Results for crystals of space group I4_1/amd that contain oxygen: formation energy, volume per atom and band gap on the k-point mesh

The table lists formation energy, volume per atom and band gap on the k-point mesh for 17 crystals of space group I4_1/amd that contain oxygen, calculated with PBE+U in VASP 6.6.1. A gap below 0.1 eV counts as zero.

```
crystal    formation energy (eV/atom)  volume per atom (Å³)  gap on the k-point mesh (eV)
DyVO4                           -3.22                 13.75                           3.0
Fe2HgO4                         -1.37                 12.62                           1.1
Co2Hg2OF6                       -1.90                 13.56                           0.0
MgCr2O4                         -2.63                 10.85                           3.2
TmVO4                           -3.22                 13.32                           3.0
Ni2Tc2O7                        -1.48                 11.31                           0.0
TbVO4                           -3.21                 13.91                           3.0
Lu2Cr2O7                        -2.99                 11.08                           0.9
TiFe2O4                         -2.39                 11.49                           2.8
ErVO4                           -3.22                 13.46                           3.0
Fe2Cu2O3                        -1.08                 13.40                           1.2
Fe2Tc2O7                        -1.68                 11.58                           0.0
FeAl2O4                         -2.91                 10.02                           3.0
Zn2Co2OF6                       -2.17                 11.69                           1.6
Sc2Cr2O7                        -2.84                 10.52                           0.8
Cr2Hg2OF6                       -2.21                 14.59                           0.0
V2SbO5                          -2.01                 14.31                           0.0
```

In this table, the volume per atom and the band gap on the k-point mesh are not related in any clear way. Compare Ni2Tc2O7 and TiFe2O4. Their volumes per atom are nearly equal (11.31 Å³ against 11.49 Å³), yet the band gap on the k-point mesh of Ni2Tc2O7 is 0.0 eV and that of TiFe2O4 is 2.8 eV.

Keep in mind that these calculations say nothing about whether every crystal here can actually be made. Some exist only on paper.